Table of minimum direct gap and effective hole mass, calculated with PBE in SIESTA, covering 7 crystals that contain fluorine. Structures were relaxed beforehand with PBEsol.

| crystal | structure | minimum direct gap (eV) | hole mass (mₑ) |
|---|---|---|---|
| Sc4N3F3 | C2 | 2.2 | 2.5 |
| MgZnHF3 | Cmcm | 5.6 | 2.2 |
| LiAlPF | P6_3mc | 1.7 | 0.3 |
| BaCdPF | P4/nmm | 1.2 | 0.5 |
| BaCdSbF | P4/nmm | 0.4 | 0.3 |
| BaCdAsF | P4/nmm | 1.1 | 0.4 |
| AlTlF4 | I4/mcm | 4.2 | 1.3 |

Range of minimum direct gap: from 0.4 eV for BaCdSbF up to 5.6 eV for MgZnHF3. There is a general tendency here for a larger effective hole mass to go with a larger minimum direct gap. The trend fails for BaCdAsF and LiAlPF. Although the effective hole mass of BaCdAsF is larger (0.4 mₑ, against 0.3 mₑ), its minimum direct gap is smaller, at 1.1 eV against 1.7 eV. For the 3 entries that contain cadmium, the mean minimum direct gap comes to 0.9 eV, against 3.4 eV for the others. These calculations do not show whether all of these crystals can be made. Some exist only on paper.